Crystals of space group P1 that contain selenium: lattice parameter b and lattice parameter a

The table lists the lattice parameter b and lattice parameter a of 8 crystals of space group P1 that contain selenium. All values were calculated with rev-vdW-DF2 in CP2K 2026.2.

| crystal | b (Å) | a (Å) |
|---|---|---|
| ZnCu2SnSeS3 | 5.5414 | 5.5379 |
| ZnCu2SnSe2S2 | 5.6199 | 5.6164 |
| ZnCu2SnSe3S | 5.7019 | 5.6954 |
| ZnCu2SnTeSe2S | 5.8101 | 5.8125 |
| Nb3Se2S4 | 5.8549 | 5.8520 |
| LiZnPTeSe3 | 6.2364 | 6.0845 |
| LiZnPTe3Se | 6.6804 | 6.1718 |
| In4TeSeS4 | 6.9187 | 6.8186 |

In this table, the lattice parameter b and the lattice parameter a give the same ranking without exception. Split the table into two groups. The 4 crystals that contain tin average 5.6655 Å in lattice parameter a. The rest average 6.2317 Å.